# Outward shift of the neighbours, defect formation energy and maximum shift of a host atom for a set of tin vacancies

For 9 tin vacancies I computed the outward shift of the neighbours, defect formation energy and maximum shift of a host atom with MACE-MPA-0 in MACE, and the results are collected in the table below.

```
crystal,crystal structure,defect,mean outward shift of neighbours (Å),defect formation energy (eV),max. shift of a host atom (Å)
SnSe,rock salt,"Sn vacancy, cell of 31 atoms",0.03,0.7,0.057
AlAg6Sn,Pmm2,"Sn vacancy, cell of 31 atoms",-0.07,0.9,0.096
YAuSn,P6_3mc,"Sn vacancy, cell of 35 atoms",-0.10,2.2,0.271
HfSnO4,Cmmm,"Sn vacancy, +1.6% biaxial strain in the (100) plane, cell of 23 atoms",0.22,11.0,0.277
ZrHf2Sn3N8,P1,"Sn vacancy (site 3 of 3), cell of 27 atoms",0.28,5.4,0.634
Si2GeSn,P3m1,"Sn vacancy, cell of 35 atoms",-0.45,2.0,0.669
Li4Au2SiSn,R3m,"Sn vacancy, cell of 31 atoms",-0.11,1.1,0.711
Si3Ge5Sn2,R3m,"Sn vacancy (site 1 of 2), cell of 29 atoms",-0.69,0.7,2.241
Si5Ge3Sn6,Cm,"Sn vacancy (site 6 of 6), cell of 27 atoms",-0.67,0.5,2.513
```

The Sn vacancy in ZrHf2Sn3N8 has the largest outward shift of the neighbours in the table at 0.28 Å, while the Sn vacancy in Si3Ge5Sn2 has the smallest at -0.69 Å. As a rough rule in this table, the maximum shift of a host atom is smaller for crystals whose outward shift of the neighbours is larger, although not every pair follows it. One pair that goes against the trend is the Sn vacancy in ZrHf2Sn3N8 and the Sn vacancy in AlAg6Sn. The outward shift of the neighbours is 0.28 Å for the Sn vacancy in ZrHf2Sn3N8 and -0.07 Å for the Sn vacancy in AlAg6Sn, while the maximum shift of a host atom is 0.634 Å and 0.096 Å, so the maximum shift of a host atom of the Sn vacancy in ZrHf2Sn3N8 is larger despite its larger outward shift of the neighbours. The 3 crystals that contain germanium have a mean outward shift of the neighbours of -0.60 Å, against 0.04 Å for the rest. The defects are neutral, and their energies refer to atoms exchanged with the pure elements.